**Table of density and mean nearest-neighbour distance for crystals that contain iridium**

Below are the density and mean nearest-neighbour distance of 17 crystals that contain iridium. All values were calculated with rSCAN using VASP 6.6.1.

<table>
<tr><th>crystal</th><th>density (g/cm³)</th><th>mean nearest-neighbour distance (Å)</th></tr>
<tr><td>Ta2IrW (Heusler)</td><td>18.7</td><td>2.771</td></tr>
<tr><td>CuPtIrRu (P4mm)</td><td>16.7</td><td>2.639</td></tr>
<tr><td>Ag3Ir3W4Mo2 (Pm)</td><td>16.5</td><td>2.712</td></tr>
<tr><td>NbRhIr2 (P4/mmm)</td><td>16.4</td><td>2.749</td></tr>
<tr><td>IrMo (WC type)</td><td>16.2</td><td>2.742</td></tr>
<tr><td>IrMo (R-3m)</td><td>16.1</td><td>2.746</td></tr>
<tr><td>IrMo (P-3m1)</td><td>15.8</td><td>2.707</td></tr>
<tr><td>Al4GaIr5 (P4/mmm)</td><td>14.0</td><td>2.592</td></tr>
<tr><td>IrSi (P2_13)</td><td>13.7</td><td>2.467</td></tr>
<tr><td>AlIr (CsCl type)</td><td>13.6</td><td>2.593</td></tr>
<tr><td>PtIrSi2 (Pmm2)</td><td>13.1</td><td>2.429</td></tr>
<tr><td>PdIrGe (P4/nmm)</td><td>13.1</td><td>2.418</td></tr>
<tr><td>AlCuIrRu (P4mm)</td><td>12.2</td><td>2.527</td></tr>
<tr><td>PdIrGe2 (Pmc2_1)</td><td>11.6</td><td>2.472</td></tr>
<tr><td>IrO2 (rutile)</td><td>11.6</td><td>1.965</td></tr>
<tr><td>VIrSi (half-Heusler)</td><td>9.7</td><td>2.474</td></tr>
<tr><td>IrSe2 (rutile)</td><td>9.3</td><td>2.463</td></tr>
</table>

The density ranges from 9.3 g/cm³ for IrSe2 up to 18.7 g/cm³ for Ta2IrW. Where the mean nearest-neighbour distance is larger, the density is usually higher too. A case that breaks the pattern is VIrSi next to PdIrGe. Its mean nearest-neighbour distance is larger, 2.474 Å compared with 2.418 Å, and still its density is lower, 9.7 g/cm³ compared with 13.1 g/cm³.